With PBE+D3 in CP2K, the minimum direct gaps were calculated for 6 crystals of space group Pm that contain sulfur. The table collects the results. The geometries come from an earlier relaxation with PBE+D3(BJ). The mean atomic mass is not a result of the calculations. It follows directly from the chemical formula.

| crystal | minimum direct gap (eV) | mean atomic mass (u) |
|---|---|---|
| Sb4S4I3Br | 1.5 | 89.7 |
| Sn2SeS3 | 1.1 | 68.8 |
| Sn4Se7S | 0.5 | 88.3 |
| Bi2Sb2Te2Se3S | 0.5 | 118.6 |
| Bi3SbTe3S3 | 0.4 | 122.8 |
| Bi2Sb2Te5S | 0.4 | 133.2 |

As a tendency, mean atomic mass drops as minimum direct gap grows. Entries with a larger minimum direct gap generally show a lower mean atomic mass. Against this tendency, Sb4S4I3Br has a larger minimum direct gap than Sn2SeS3 (1.5 eV against 1.1 eV) but a higher mean atomic mass (89.7 u against 68.8 u). For the crystals that contain tellurium, 3 in number, the mean minimum direct gap is 0.4 eV. The rest come to 1.0 eV.